For 11 crystals that contain carbon, the minimum direct gaps given here were calculated with PBE, using GPAW 26.7.0. While the other quantities are calculated, the mean atomic mass is fixed by the chemical formula.

| crystal | structure | minimum direct gap (eV) | mean atomic mass (u) |
|---|---|---|---|
| SiC7 | P-43m | 2.9 | 14.0 |
| Sn3CO8 | P3m1 | 0.2 | 41.3 |
| Sn2CN4 | Pm | 0.2 | 43.6 |
| VInC2 | P6_3mc | 0.7 | 47.4 |
| TiSi5C6 | R3 | 2.1 | 21.7 |
| Al2CO | P-6m2 | 1.7 | 20.5 |
| CaCO3 | Ama2 | 4.9 | 20.0 |
| TiC | P6_3mc | 0.5 | 29.9 |
| SiC | R3m | 3.2 | 20.0 |
| HfSnC2 | P3m1 | 1.2 | 80.3 |
| ScIn3C3 | P6_3/mmc | 0.3 | 60.8 |

Crystals with a higher mean atomic mass tend, on the whole, to have a smaller minimum direct gap. HfSnC2 and Sn3CO8 illustrate that the relation is not strict: HfSnC2 has the higher mean atomic mass of the two (80.3 u against 41.3 u), yet the larger minimum direct gap (1.2 eV against 0.2 eV). Of the crystals listed, 3 contain silicon. Their minimum direct gap averages 2.7 eV, while the remaining crystals average 1.2 eV.